For 16 crystals of space group P1 we calculated the densities with LDA in GPAW, and the results are in the table below. The mean atomic mass is simply derived from the formula, so it does not depend on the calculations.

```
crystal,density (g/cm³),mean atomic mass (u)
Al2In10Sb10AsP,5.631,105.2
Zr2HfTiO8,6.910,44.7
Bi2Sb2Te5S,7.286,133.2
GeSeS,4.310,61.2
Bi4Sb4Te10SeS,7.362,135.5
TeSe5,5.998,87.1
ZnBeTeSe,5.440,70.2
Cs2Ge2I2Br3Cl,4.687,94.0
Al6GaBP8,2.701,30.6
Bi2Sb2Te5Se,7.442,137.8
Al2In4B2Sb3As5,5.518,79.7
ZnCu2GeTe2Se2,6.104,84.8
SiGeSe2S2,3.851,53.8
Cs2Ge2IBr3Cl2,4.484,84.9
GaSiGe2,5.890,60.8
Si3GeSe4S4,3.634,50.1
```

The density ranges from 2.701 g/cm³ for Al6GaBP8 up to 7.442 g/cm³ for Bi2Sb2Te5Se. On the whole, the density and the mean atomic mass go up together: a higher density tends to come with a higher mean atomic mass. Zr2HfTiO8 and Cs2Ge2IBr3Cl2 go the other way. Although the density of Zr2HfTiO8 (6.910 g/cm³) is higher than that of Cs2Ge2IBr3Cl2 (4.484 g/cm³), the mean atomic mass of Zr2HfTiO8 (44.7 u) is lower than that of Cs2Ge2IBr3Cl2 (84.9 u). Cs2Ge2IBr3Cl2 has the heavier atoms, yet it is still the less dense crystal. That comes down to volume: each atom in Cs2Ge2IBr3Cl2 takes up 31.4 Å³, while in Zr2HfTiO8 it takes up 10.7 Å³. Averaged over the 3 crystals that contain bismuth, the density is 7.363 g/cm³. For the rest it is 5.012 g/cm³.